# Computed Young's modulus, bulk modulus and formation energy, crystals that contain aluminium

This table gives calculated Young's modulus, bulk modulus and formation energy of 10 crystals that contain aluminium. The calculations were done with PET-MAD-S 1.6 in UPET 0.3.1.

```
crystal         structure  Young's modulus (GPa)  bulk modulus (GPa)  formation energy (eV/atom)
Sc2AlN3              Immm                    400               211.3                     -1.8908
ScAl6InN8              Cm                    237               178.1                     -1.4123
Al3GaInN5             R3m                    257               182.1                     -1.0635
AlGaPN                 Pc                    162               114.5                     -0.5632
ScAl2Ga3As6          P31m                     74                64.7                     -0.5597
AlGaInAs3            Imm2                     88                63.0                     -0.4645
Ba4SrAl9              R3m                     71                39.5                     -0.2982
Al2GaSb2N              Cm                     94                70.1                     -0.2755
AlGa2InBiSbAs2         Pm                     74                52.4                     -0.2745
AlBSbP               P3m1                    138                86.4                     -0.1521
```

In general, the bulk modulus decreases as the formation energy increases, though not in every case. The trend does not always hold. AlBSbP has a higher formation energy than AlGaInAs3 (-0.1521 eV/atom against -0.4645 eV/atom), yet its bulk modulus is higher: 86.4 GPa compared with 63.0 GPa.

Crystals that contain scandium, 3 in number, average -1.2876 eV/atom in formation energy, compared with -0.4416 eV/atom for the rest. No crystal in the table exceeds the formation energy of AlBSbP, -0.1521 eV/atom, and none falls below that of Sc2AlN3, -1.8908 eV/atom.

Some of these crystals exist only on paper. Calculations like these cannot tell whether each of them can be made.